**Reading a table of crystals that contain tin: effective hole mass and band gap**

We begin with a table of 11 crystals that contain tin, giving the effective hole mass and band gap of each as calculated with SCAN in the program VASP. The crystal structures had been relaxed beforehand with PBEsol.

| crystal | structure | hole mass (mₑ) | band gap (eV) |
|---|---|---|---|
| Zn2SiSnO6 | R3 | 2.12 | 2.92 |
| GeSnO4 | P6_3 | 3.21 | 3.00 |
| Si5Ge2Sn | Cm | 0.17 | 0.52 |
| HfSnPb2O6 | P4mm | 0.68 | 2.77 |
| Zr3Sn3N8 | R-3m | 0.45 | 0.42 |
| SiGe2SnO8 | Cmmm | 1.42 | 2.39 |
| Si2GeSnO8 | Pmmm | 1.35 | 2.95 |
| Rb2Sn2BrCl5 | Cmmm | 0.09 | 0.87 |
| InCuSn2P4 | I-4 | 0.11 | 0.47 |
| Sr3ZrSn2O9 | Cmmm | 1.16 | 3.33 |
| SiSn3O8 | Pmm2 | 1.68 | 1.89 |

As a general tendency, where the band gap is larger, the effective hole mass is larger too. This does not hold for every pair. Although the band gap of Rb2Sn2BrCl5 (0.87 eV) is larger than that of Zr3Sn3N8 (0.42 eV), the effective hole mass of Rb2Sn2BrCl5 is smaller: 0.09 mₑ against 0.45 mₑ. A near match in band gap between GeSnO4 and Si2GeSnO8 (3.00 eV against 2.95 eV) does not carry over to the effective hole mass, which is 3.21 mₑ for GeSnO4 and 1.35 mₑ for Si2GeSnO8.